This table gives computed degree of spin polarisation near the Fermi level, maximum atomic spin moment and density of states near the Fermi level for 12 crystals that contain palladium. The calculations used PBEsol as implemented in Quantum ESPRESSO.

| crystal | degree of spin polarisation (%) | max. spin moment of an atom (μB) | DOS within 0.2 eV of the Fermi level (states/eV per atom) |
|---|---|---|---|
| Fe2Ni4PdPt (Pmmm) | 60 | 3.03 | 0.757 |
| MnGaPd2 (Heusler) | 20 | 3.73 | 0.483 |
| MnFeCo3Pd3 (Amm2) | 59 | 3.35 | 0.973 |
| CoPdPt (P3m1) | 65 | 2.05 | 1.032 |
| Fe5Co4Pd (P4/m) | 69 | 2.78 | 0.901 |
| Fe4Ni2PdPt (Pmm2) | 52 | 2.87 | 0.737 |
| Ni3Pd (Imm2) | 83 | 0.75 | 1.933 |
| MnNi6Pd (P4/mmm) | 36 | 3.00 | 1.414 |
| FePd3 (P4/mmm) | 42 | 3.10 | 0.777 |
| FeCoPd (P-3m1) | 66 | 2.86 | 0.904 |
| Co6PdPt (P4/mmm) | 73 | 1.87 | 1.129 |
| Ni5Pd3 (P2/m) | 77 | 0.83 | 1.581 |

Among these crystals, the density of states near the Fermi level is highest for Ni3Pd (1.933 states/eV per atom). It is lowest for MnGaPd2 (0.483 states/eV per atom). In most cases, the crystals with a larger maximum atomic spin moment have a lower density of states near the Fermi level.

MnFeCo3Pd3 and Fe4Ni2PdPt form an exception. MnFeCo3Pd3 leads in maximum atomic spin moment, with 3.35 μB against 2.87 μB. Its density of states near the Fermi level is higher nonetheless, with 0.973 states/eV per atom against 0.737 states/eV per atom. The maximum atomic spin moment barely separates Fe2Ni4PdPt (3.03 μB) from MnNi6Pd (3.00 μB). The density of states near the Fermi level does, with 0.757 states/eV per atom against 1.414 states/eV per atom.

Whether every crystal here can be made is not settled by such calculations. Some of them are known only on paper.